# Surface energy and mean nearest-neighbour distance of films that contain tin: calculated values

The table lists the surface energy and mean nearest-neighbour distance of 11 films that contain tin. I calculated all values with PBEsol in VASP 6.6.1.

```
crystal	crystal structure	film	surface energy (J/m²)	mean nearest-neighbour distance (Å)
GeSn2N4(010)	P2_1/m	5.0 Å	1.8	1.9005
MgSnO3(001)	C2/m	12.0 Å	0.9	1.9654
MgSnCS(11-20)	R3m	5.7 Å	-0.2	2.0761
Cu3Sn(0001)	P6_3/mmc	4.2 Å	1.1	2.5812
WSnTe4(110)	Imma	11.1 Å	0.2	2.6967
InAgSn(11-20)	P3m1	6.7 Å	0.5	2.7963
GeSn3(001)	C2/c	4.0 Å	0.4	2.8205
Mg2Sn(111)	antifluorite	15.6 Å	0.5	2.8775
KSn2AsBr2(11-20)	P-6m2	8.3 Å	0.3	2.9174
SnPb2Te2Se(100)	Imm2	6.7 Å	0.5	2.9810
BaSn(001)	Cmcm	9.5 Å	0.6	3.2540
```

Of the crystals in the table, BaSn(001) has the largest mean nearest-neighbour distance, at 3.2540 Å, and GeSn2N4(010) has the smallest mean nearest-neighbour distance, at 1.9005 Å. I see no clear connection between the mean nearest-neighbour distance and the surface energy of these crystals.